Minimum direct gap and lattice parameter a for a set of crystals of space group P312: calculated values

The table below lists the minimum direct gap and lattice parameter a of 12 crystals of space group P312, calculated with PBEsol in VASP. It should be borne in mind that these calculations do not show whether every crystal listed can be made. Some are known only as hypothetical structures.

| crystal | minimum direct gap (eV) | a (Å) |
|---|---|---|
| CdSnPbCl6 | 1.68 | 6.9703 |
| MoSnPbO6 | 0.75 | 5.3610 |
| SnSiO4 | 1.94 | 5.3216 |
| CaMoSnO6 | 2.20 | 5.2889 |
| CaHfMoO6 | 2.84 | 5.2732 |
| SrBiAsO6 | 1.80 | 5.2616 |
| ScAlCu2O4 | 2.20 | 5.2504 |
| CaTiMoO6 | 2.83 | 5.0989 |
| SrGeTeO6 | 3.35 | 5.0963 |
| SiGeO4 | 4.33 | 5.0870 |
| CdMoSiO6 | 2.13 | 4.9337 |
| LiZnAlF6 | 6.13 | 4.8692 |

The largest minimum direct gap in the table belongs to LiZnAlF6 (6.13 eV), the smallest to MoSnPbO6 (0.75 eV). As a rule, the crystals whose minimum direct gap is larger are those whose lattice parameter a is smaller. The tendency is not without exceptions.

Not every pair follows the trend, however. CaHfMoO6 has a larger minimum direct gap than CdMoSiO6, with 2.84 eV compared with 2.13 eV, but its lattice parameter a of 5.2732 Å is larger than the 4.9337 Å of CdMoSiO6. Another exception is found for CaMoSnO6 and SrBiAsO6. Although CaMoSnO6 has the larger minimum direct gap, at 2.20 eV against 1.80 eV, its lattice parameter a of 5.2889 Å is larger than the 5.2616 Å obtained for SrBiAsO6. The mean minimum direct gap is 1.64 eV for the 4 crystals that contain tin and 3.20 eV for all other crystals in the table.